Shear modulus and maximum zone-centre phonon frequency without LO shift across crystals that contain indium

We calculate the shear modulus and maximum zone-centre phonon frequency without LO shift of 10 crystals that contain indium with SevenNet-0 in SevenNet and collect the values in the table below.

| crystal | structure | shear modulus (GPa) | max. phonon at Γ, no LO shift (cm⁻¹) |
|---|---|---|---|
| InNiAu2 | I-4m2 | 3.3 | 136.34 |
| AlInTe3 | P6_3/mmc | 4.5 | 287.67 |
| Li3In | Cu3Au type | 8.2 | 320.43 |
| In7As6P | R3m | 17.4 | 291.89 |
| In2Ni3Ag | I4mm | 20.1 | 207.83 |
| AlIn5P6 | Pm | 28.7 | 367.13 |
| ZnIn4CdO8 | F-43m | 42.4 | 587.30 |
| La2ScInO6 | P2_1/c | 59.5 | 597.18 |
| Sc4GaInBi2N8 | Cmmm | 84.4 | 556.22 |
| Sc6InN7 | C2/m | 99.7 | 616.68 |

- A higher maximum zone-centre phonon frequency without LO shift tends to go with a higher shear modulus.
- Li3In breaks the pattern relative to In2Ni3Ag. Its maximum zone-centre phonon frequency without LO shift is higher (320.43 cm⁻¹ against 207.83 cm⁻¹), and still its shear modulus is lower (8.2 GPa against 20.1 GPa).
- Of all entries, Sc6InN7 reaches the highest maximum zone-centre phonon frequency without LO shift (616.68 cm⁻¹), while InNiAu2 stays at the lowest (136.34 cm⁻¹).